**Crystals that contain cobalt: net spin moment per atom and volume per atom**

This file covers 7 crystals that contain cobalt. Their net spin moment per atom and volume per atom are results of calculations with PBEsol in VASP, not measured values. The mean atomic mass is determined by the formula and is therefore independent of the method used.

| crystal | net moment per atom (μB) | volume per atom (Å³) | mean atomic mass (u) |
|---|---|---|---|
| Y6CoBr10 (P-1) | 0.06 | 30.0 | 81.85 |
| Co3Pt2Si3Ge2 (P3m1) | 0.17 | 14.8 | 79.65 |
| Al2Co3Ir3 (P-6m2) | 0.43 | 12.6 | 100.93 |
| CoAg (Cmmm) | 0.84 | 13.9 | 83.40 |
| Co5CuAg2 (P3m1) | 1.00 | 12.2 | 71.74 |
| MnCo4Ni2Pt (I4/mmm) | 1.37 | 11.3 | 75.39 |
| Mn2Fe3Co3 (R-3m) | 2.06 | 11.0 | 56.78 |

- Across the table, the volume per atom mostly falls as the net spin moment per atom rises, though not in every case.
- The tendency does not hold for CoAg and Al2Co3Ir3. Although the net spin moment per atom of CoAg is larger (0.84 μB compared with 0.43 μB), its volume per atom, 13.9 Å³, is larger than that of Al2Co3Ir3, 12.6 Å³.
- Within the table, the volume per atom is largest for Y6CoBr10, at 30.0 Å³, and smallest for Mn2Fe3Co3, at 11.0 Å³.